### Calculated density, band gap and volume per atom for crystals of four elements

Below are the density, band gap and volume per atom of 7 crystals of four elements. They were calculated with VASP 6.6.1, using LAK. The column for mean atomic mass was derived from the chemical formula, not calculated.

```
crystal             density (g/cm³)  mean atomic mass (u)  band gap (eV)  volume per atom (Å³)
LaYIn2O6 (P3m1)               6.552                  55.3          2.089                14.027
Ti6AlTlN2 (Fm-3m)             6.140                  54.7          0.000                14.782
ZnCu2GeS4 (I-42m)             4.198                  49.2          0.888                19.447
Cs2NaAlCl6 (Fm-3m)            3.266                  52.8          5.078                26.869
AlGa3Bi2P2 (Amm2)             5.511                  89.5          0.000                26.970
ZnInAsSe (R3m)                5.124                  83.5          0.821                27.068
K2CaIN (P4/mmm)               2.804                  51.8          0.000                30.703
```

The highest density was found for LaYIn2O6, at 6.552 g/cm³. The lowest density belonged to K2CaIN, at 2.804 g/cm³. Crystals with a higher density mostly had a smaller volume per atom. AlGa3Bi2P2 was an exception when compared with ZnCu2GeS4. Its density was higher, 5.511 g/cm³ against 4.198 g/cm³, and yet its volume per atom was larger, 26.970 Å³ against 19.447 Å³. Although AlGa3Bi2P2 had the larger volume per atom, it was the denser of the two because its atoms were heavier on average, at 89.5 u against 49.2 u for ZnCu2GeS4.